# Point defects in crystals that contain nitrogen and their outward shift of the neighbours, maximum shift of a host atom and defect formation energy

The table below lists the outward shift of the neighbours, maximum shift of a host atom and defect formation energy of 7 point defects in crystals that contain nitrogen. All values were calculated with PBEsol in VASP 6.6.1.

| crystal | crystal structure | defect | mean outward shift of neighbours (Å) | max. shift of a host atom (Å) | defect formation energy (eV) |
|---|---|---|---|---|---|
| AlB4Sb4N | R3m | Sb vacancy (site 4 of 4), cell of 29 atoms | 0.0 | 0.57 | 4.75 |
| AlIn2N3 | Cmc2_1 | In vacancy (site 2 of 2), cell of 23 atoms | 0.2 | 0.21 | 6.39 |
| LiNO3 | R-3c | N-on-Li antisite, cell of 40 atoms | 0.1 | 0.17 | 10.34 |
| AlGa5N6 | Cm | N vacancy (site 1 of 6), cell of 35 atoms | 0.0 | 0.11 | 4.89 |
| GaAlN2 | Cm | N vacancy (site 2 of 6), cell of 23 atoms | −0.1 | 0.09 | 3.73 |
| TaNbCN | P3m1 | N-on-C antisite, cell of 36 atoms | 0.0 | 0.01 | −2.28 |
| TaNb3N4 | P-6m2 | Ta-on-Nb antisite (site 2 of 2), cell of 32 atoms | 0.0 | 0.01 | 0.17 |

A tendency was apparent for the defect formation energy to be higher in crystals whose maximum shift of a host atom was larger. A comparison of the Sb vacancy in AlB4Sb4N and the N-on-Li antisite in LiNO3 gave a contrary result: the Sb vacancy in AlB4Sb4N had a larger maximum shift of a host atom (0.57 Å, against 0.17 Å for the N-on-Li antisite in LiNO3), but its defect formation energy was lower (4.75 eV, against 10.34 eV). The highest defect formation energy in the table was found for the N-on-Li antisite in LiNO3 (10.34 eV), the lowest for the N-on-C antisite in TaNbCN (−2.28 eV). Defect energies were computed for the neutral state, taking the pure elements as the reference for atoms added or removed.